Minimum direct gaps of crystals that contain hydrogen

Listed below are the minimum direct gaps of 10 crystals that contain hydrogen, as calculated with PBE0 in VASP 6.6.1. All calculations start from structures relaxed beforehand with PBE. The column with the mean atomic mass needs no calculation, since the formula alone determines it.

```json
[
  {"crystal": "MgH2 (rutile)", "minimum direct gap (eV)": 6.5, "mean atomic mass (u)": 8.77},
  {"crystal": "Na3AsH6O7 (R3)", "minimum direct gap (eV)": 6.6, "mean atomic mass (u)": 15.41},
  {"crystal": "Na3PH6O7 (R3)", "minimum direct gap (eV)": 7.2, "mean atomic mass (u)": 12.82},
  {"crystal": "RbNaH2O2 (Pm)", "minimum direct gap (eV)": 4.9, "mean atomic mass (u)": 23.75},
  {"crystal": "NaHO (Cmcm)", "minimum direct gap (eV)": 5.3, "mean atomic mass (u)": 13.33},
  {"crystal": "ScHF2 (P4/mmm)", "minimum direct gap (eV)": 5.5, "mean atomic mass (u)": 20.99},
  {"crystal": "LiCuHBr (R3m)", "minimum direct gap (eV)": 4.5, "mean atomic mass (u)": 37.85},
  {"crystal": "InHF2 (P4/mmm)", "minimum direct gap (eV)": 4.4, "mean atomic mass (u)": 38.46},
  {"crystal": "GaHF2 (P4/mmm)", "minimum direct gap (eV)": 4.2, "mean atomic mass (u)": 27.18},
  {"crystal": "YHF2 (P4/mmm)", "minimum direct gap (eV)": 6.4, "mean atomic mass (u)": 31.98}
]
```

Looking at the minimum direct gap column, the values range from 4.2 eV for GaHF2 up to 7.2 eV for Na3PH6O7. Crystals with a larger minimum direct gap mostly have a lower mean atomic mass. An exception: LiCuHBr has a minimum direct gap of 4.5 eV and GaHF2 one of 4.2 eV, so the minimum direct gap of LiCuHBr is larger. Even so, the mean atomic mass of LiCuHBr (37.85 u) is higher than that of GaHF2 (27.18 u). A similar minimum direct gap does not guarantee a similar mean atomic mass. MgH2 and YHF2 have 6.5 eV and 6.4 eV, but 8.77 u and 31.98 u.

Keep in mind that calculations like these don't show whether all of these crystals can actually be made. Some of them exist only on paper.